The band gap, volume per atom and density of crystals that contain fluorine

In the table that follows, 14 crystals that contain fluorine are listed together with their band gap, volume per atom and density, as calculated with PBE in CP2K. No calculation enters the mean atomic mass, which is fixed by the formula of each crystal.

| crystal | structure | band gap (eV) | volume per atom (Å³) | density (g/cm³) | mean atomic mass (u) |
|---|---|---|---|---|---|
| BaHfO2F2 | R3m | 4.564 | 15.0 | 7.122 | 64 |
| SrCaHf2O4F4 | Pm | 4.644 | 13.1 | 6.622 | 52 |
| CaHfO2F2 | R3m | 4.623 | 12.5 | 6.410 | 48 |
| HfTeHF | Pmmm | 0.000 | 22.4 | 6.033 | 82 |
| Rb2PtF6 | P-3m1 | 2.543 | 18.0 | 4.933 | 53 |
| Sr2TiN2F2 | I4/mmm | 0.250 | 15.3 | 4.476 | 41 |
| Ba3CaF8 | Pm-3m | 5.971 | 18.8 | 4.440 | 50 |
| Li2Nb2N3F3 | C2 | 1.394 | 12.2 | 4.055 | 30 |
| CsCaF3 | cubic perovskite | 6.878 | 19.3 | 3.953 | 46 |
| CsRbScInF6 | F-43m | 4.085 | 20.9 | 3.914 | 49 |
| SrBIF4 | F-43m | 4.280 | 18.5 | 3.859 | 43 |
| NaF | rock salt | 6.086 | 13.0 | 2.679 | 21 |
| Li4CoF7 | F-43m | 0.000 | 12.5 | 2.439 | 18 |
| Li4MnF7 | F-43m | 0.000 | 12.5 | 2.381 | 18 |

Among the crystals listed, BaHfO2F2 has the highest density, at 7.122 g/cm³, whereas the lowest density, 2.381 g/cm³, belongs to Li4MnF7. Crystals with a higher mean atomic mass tend to have a higher density as well.

An exception is provided by CsRbScInF6 and Sr2TiN2F2. The mean atomic mass is higher for CsRbScInF6, at 49 u compared with 41 u, yet the density of CsRbScInF6 is lower, at 3.914 g/cm³ compared with 4.476 g/cm³. Since density is the mean atomic mass divided by the volume per atom, the heavier atoms of CsRbScInF6 are outweighed by the space they occupy. The volume per atom is 20.9 Å³ for CsRbScInF6 and 15.3 Å³ for Sr2TiN2F2, and this difference accounts for the lower density of CsRbScInF6. A further exception is provided by HfTeHF and SrCaHf2O4F4. The higher mean atomic mass is found for HfTeHF (82 u against 52 u), yet its density of 6.033 g/cm³ is lower than the 6.622 g/cm³ obtained for SrCaHf2O4F4. The atoms of HfTeHF occupy more volume than those of SrCaHf2O4F4, with 22.4 Å³ per atom compared with 13.1 Å³. This is sufficient to make HfTeHF the less dense of the two, even though its atoms are heavier. The 4 crystals that contain hafnium have a mean density of 6.547 g/cm³, while the mean for the remaining crystals is 3.713 g/cm³. The calculations do not establish that every one of these crystals can be made, and a number of them exist only on paper.